**Computed elastic constant C44, density, longitudinal speed of sound and lattice parameter a for crystals with the cubic perovskite structure that contain oxygen**

The elastic constant C44, density, longitudinal speed of sound and lattice parameter a in this table rest on calculations with MACE-MPA-0 in MACE and cover 11 crystals with the cubic perovskite structure that contain oxygen.

| crystal | C44 (GPa) | density (g/cm³) | longitudinal speed of sound (km/s) | a (Å) |
|---|---|---|---|---|
| BaTaO3 | 57.40 | 8.6 | 5.5 | 4.1341 |
| AlBiO3 | 124.71 | 8.5 | 6.2 | 3.8066 |
| CdPbO3 | 13.66 | 8.3 | 4.1 | 4.1947 |
| BaSnO3 | 81.51 | 6.9 | 5.9 | 4.1841 |
| SrRuO3 | 63.68 | 6.2 | 6.3 | 3.9812 |
| SnSiO3 | 161.32 | 6.2 | 6.6 | 3.7319 |
| ZrCdO3 | 25.31 | 5.8 | 6.1 | 4.1540 |
| CaSnO3 | 71.38 | 5.1 | 7.1 | 4.0676 |
| SrTiO3 | 110.48 | 5.0 | 8.0 | 3.9433 |
| NaNbO3 | 68.23 | 4.2 | 8.4 | 4.0085 |
| CaTiO3 | 93.31 | 3.8 | 9.1 | 3.8887 |

A higher density generally goes along with a lower longitudinal speed of sound in this table, although the trend is not strict. AlBiO3 runs against this trend. Its density is higher than that of BaSnO3 (8.5 g/cm³ against 6.9 g/cm³), yet its longitudinal speed of sound is higher (6.2 km/s against 5.9 km/s). The table places BaTaO3 at the top in density with 8.6 g/cm³ and CaTiO3 at the bottom with 3.8 g/cm³.